The following 6 crystals of four elements are listed with their Fermi velocity and net spin moment per atom, as calculated with PBE in the program GPAW.

```
crystal   structure  mean Fermi velocity (×10⁵ m/s)  net moment per atom (μB)
RbTiSeO        Pmm2                            1.72                      0.25
MnGaFePt      F-43m                            1.85                      1.04
AlNiCuRu      F-43m                            1.91                      0.24
VInSnC         P3m1                            2.78                      0.18
MnNiRhGe      F-43m                            3.49                      1.05
MnCdPI         P3m1                            3.64                      0.99
```

The net spin moment per atom does not follow the Fermi velocity in any clear way for these crystals. The 3 crystals that contain manganese have a mean net spin moment per atom of 1.03 μB, compared with 0.22 μB for the others.